Elastic constant C33 and minimum optical phonon frequency in a set of crystals that contain mercury

We list 7 crystals that contain mercury in the table below. Each row shows the elastic constant C33 and minimum optical phonon frequency of one crystal. These values were computed with LDA in SIESTA 5.4.2.

```
crystal    structure  C33 (GPa)  min. optical phonon at Γ (cm⁻¹)
CdHgSeS         P3m1         95                             18.2
MgCdHgTe3       P3m1         66                             18.8
Hg6TeS5         P31m         94                             20.5
MgCdHgSe3       P3m1         77                             23.4
MgCdHgS3        P3m1         95                             27.7
HgS         wurtzite        100                             28.5
HgSnS2          R-3m        106                             81.4
```

As a rule, a higher minimum optical phonon frequency goes with a higher elastic constant C33 in this table. MgCdHgSe3 and CdHgSeS form an exception. MgCdHgSe3 has the higher minimum optical phonon frequency of the two, with 23.4 cm⁻¹ against 18.2 cm⁻¹. Its elastic constant C33, however, is lower, with 77 GPa against 95 GPa. No crystal in the table has an elastic constant C33 above that of HgSnS2, which is 106 GPa. None has an elastic constant C33 below that of MgCdHgTe3, which is 66 GPa.